**Computed density of states near the Fermi level and maximum shift of a host atom for point defects in crystals that contain niobium**

The table we put together listed the density of states near the Fermi level and maximum shift of a host atom of 14 point defects in crystals that contain niobium, all calculated with PBEsol in VASP 6.6.1.

| crystal | crystal structure | defect | DOS within 0.4 eV of the Fermi level (states/eV per atom) | max. shift of a host atom (Å) |
|---|---|---|---|---|
| Nb2VN3 | R32 | V vacancy, cell of 23 atoms | 0.285 | 0.14 |
| HfNbCN | R3m | Nb-on-Hf antisite, cell of 28 atoms | 0.320 | 0.03 |
| NbSiC2 | P3m1 | Nb vacancy (site 1 of 2), cell of 31 atoms | 0.245 | 0.11 |
| Nb5Se4 | I4/m | Nb-on-Se antisite, cell of 27 atoms | 0.555 | 0.17 |
| NbMoB4 | Pmmm | Nb-on-Mo antisite, cell of 24 atoms | 0.390 | 0.01 |
| Nb2CN | R-3m | C-on-N antisite, cell of 28 atoms | 0.347 | 0.04 |
| TaNbN | P31m | N interstitial, cell of 28 atoms | 0.435 | 0.12 |
| TiNbSi4 | Amm2 | Nb-on-Si antisite (site 4 of 4), cell of 30 atoms | 0.418 | 0.17 |
| ZrHfNb2O8 | Pm | O vacancy (next to 2 Hf, 1 Nb and 1 Zr), cell of 23 atoms | 0.419 | 0.10 |
| TiNb3Co8 | P-4m2 | Co vacancy (site 1 of 2), cell of 23 atoms | 1.459 | 0.16 |
| TaNb7N8 | Fmm2 | Nb vacancy (site 1 of 4), cell of 31 atoms | 0.234 | 0.14 |
| Ta2Nb4C3 | C2/m | Ta-on-Nb antisite (site 1 of 2), cell of 27 atoms | 0.403 | 0.01 |
| BaNb2PbO6 | Fm-3m | Pb-on-Nb antisite, cell of 30 atoms | 0.207 | 0.89 |
| HfNb2CN2 | P-3m1 | Nb-on-Hf antisite, cell of 24 atoms | 0.379 | 0.08 |

Put side by side, maximum shift of a host atom and density of states near the Fermi level showed no clear relation for these crystals.